## A look at crystals that contain scandium through their minimum direct gap, bulk modulus and elastic constant C44

None of the numbers in this table were measured. They are the minimum direct gap, bulk modulus and elastic constant C44 of 9 crystals that contain scandium, computed with PBEsol in the unnamed plane-wave code.

```
crystal                    minimum direct gap (eV)  bulk modulus (GPa)  C44 (GPa)
ScAuO2 (R-3m)                                  1.8              150.44       19.1
ScIn3N4 (P3m1)                                 0.6              138.75       47.8
Sr2ScNbO6 (P4/mmm)                             0.9              161.62       65.0
LaLuSc2O6 (R3)                                 4.3              150.67       71.2
Sc2Ga5InN8 (P-42m)                             2.0              166.88       91.0
Sc2O3 (P-3m1)                                  3.9              181.96       98.3
YSc2InN4 (I4/mmm)                              0.6              189.61      126.2
ScAlO3 (cubic perovskite)                      2.3              214.12      129.8
Sc4GaN5 (I4/m)                                 1.3              211.53      161.2
```

Crystals with a higher elastic constant C44 tend to have a higher bulk modulus as well. Compare ScIn3N4 and ScAuO2: the elastic constant C44 is higher for ScIn3N4 (47.8 GPa, against 19.1 GPa), while the bulk modulus is lower (138.75 GPa, against 150.44 GPa). The highest elastic constant C44 belongs to Sc4GaN5 (161.2 GPa), while ScAuO2 has the lowest (19.1 GPa).